Values of band gaps were computed with PBEsol in CP2K for 12 crystals of space group Pmm2. They are listed below. Before the calculations, the structures were relaxed using r2SCAN+rVV10. Unlike the other columns, the mean atomic mass is not calculated but taken from the formula.

```
crystal,band gap (eV),mean atomic mass (u)
Ba2TaBiO6,1.6,76.1
TaSn2BiO6,1.4,72.3
Ca2TaBiO6,1.3,56.6
NbPb2BiO6,1.2,81.2
TaPb2BiO6,1.2,90.0
WMo3S8,0.9,60.7
WMo3Se8,0.9,92.0
WMo3Te8,0.8,124.4
WMo3O8,0.5,50.0
Cr2TeI2O,0.0,83.6
Ga2TeI2O,0.0,89.5
Cr2SeI2O,0.0,75.5
```

For the 3 crystals that contain iodine, the mean band gap is 0.0 eV. The rest have a mean of 1.1 eV. Comparing the band gap with the mean atomic mass for these crystals gives no clear relation.